We look at 17 crystals that contain oxygen in this table. The minimum direct gaps were calculated with r2SCAN, using GPAW 26.7.0. The column for mean atomic mass needs no calculation. The formula gives it directly.

```
crystal              mean atomic mass (u)  minimum direct gap (eV)
Rb3AuO (Pm-3m)                      93.87                     0.37
TiSiO4 (P-6m2)                      23.32                     4.42
Mg2Zn3CdO6 (Pmmm)                   37.76                     1.97
NbO2 (I4_1/a)                       41.63                     0.82
KLaZrTiO6 (I-4)                     41.31                     3.09
Nb2O5 (P2/m)                        37.97                     2.89
SrZrAl2O6 (I-42m)                   32.88                     3.26
Si3SnO8 (Immm)                      27.58                     4.60
Ba2SrHfTi2O9 (Cmmm)                 52.03                     2.65
As2O3 (Fdd2)                        39.57                     4.00
Ag4WO4 (I4/mmm)                     75.48                     1.15
TiSnPb2O6 (Pmm2)                    67.70                     2.78
Ti3SiO8 (Pm)                        24.97                     3.34
LuTaSiGeO8 (I-4m2)                  48.72                     4.03
LaAlBi2O6 (Pmn2_1)                  67.98                     2.46
BaCaZrHfO6 (Pm)                     54.31                     4.25
CaMgSi2O6 (C2/c)                    21.65                     6.01
```

Compare the mean atomic mass with the minimum direct gap. On the whole, a higher mean atomic mass comes with a smaller minimum direct gap. BaCaZrHfO6 and Mg2Zn3CdO6 break the pattern. BaCaZrHfO6 has the higher mean atomic mass, at 54.31 u against 37.76 u. Its minimum direct gap, 4.25 eV, is larger than the 1.97 eV of Mg2Zn3CdO6.